Calculations with PET-MAD-S 1.6 in UPET were carried out for 16 aluminium interstitials, and the resulting maximum shift of a host atom and defect formation energy are collected below.

| crystal | crystal structure | defect | max. shift of a host atom (Å) | defect formation energy (eV) |
|---|---|---|---|---|
| Mg3Al2N4 | C2/c | Al interstitial, cell of 37 atoms | 0.400 | 5.63 |
| AlGa3In2N6 | Cm | Al interstitial, cell of 37 atoms | 1.046 | 4.92 |
| MgAl2Se2S2 | I4_1md | Al interstitial, cell of 29 atoms | 1.720 | 3.24 |
| Al | hcp | Al interstitial, cell of 49 atoms | 1.370 | 2.83 |
| Al2GaAs3 | Imm2 | Al interstitial, cell of 31 atoms | 0.214 | 2.76 |
| AlInCu2Se4 | I-4 | Al interstitial, cell of 33 atoms | 1.313 | 2.54 |
| AlGaPN | Pmm2 | Al interstitial, cell of 33 atoms | 0.716 | 2.45 |
| AlGa2SbAs2 | P3m1 | Al interstitial, cell of 25 atoms | 2.472 | 2.18 |
| Al4GaSb2As3 | Imm2 | Al interstitial, cell of 31 atoms | 0.193 | 2.08 |
| AlGaSbAs | R3m | Al interstitial, cell of 29 atoms | 2.424 | 1.88 |
| Mg14AlBi | P-6m2 | Al interstitial, cell of 33 atoms | 0.941 | 1.54 |
| Zr10Al6O | P-31m | Al interstitial, cell of 35 atoms | 0.252 | 1.18 |
| AlIn3Sb4 | P3m1 | Al interstitial, cell of 33 atoms | 2.861 | 1.11 |
| BaCaAl4 | Pmmm | Al interstitial, cell of 25 atoms | 0.527 | 0.60 |
| AlGaSe3 | R-3 | Al interstitial, cell of 31 atoms | 0.494 | 0.25 |
| ZrTaAlC | P-3m1 | Al interstitial, cell of 33 atoms | 0.911 | 0.11 |

For the Al interstitial in AlIn3Sb4, a maximum shift of a host atom of 2.861 Å is obtained, the largest in the table. The smallest, 0.193 Å, is obtained for the Al interstitial in Al4GaSb2As3. A clear connection between the defect formation energy and the maximum shift of a host atom is not apparent in these data. If the table is divided, the 4 crystals that contain antimony give a mean maximum shift of a host atom of 1.988 Å, and the others give 0.825 Å. The energies listed are for neutral defects, with the pure elements as the source and sink of atoms.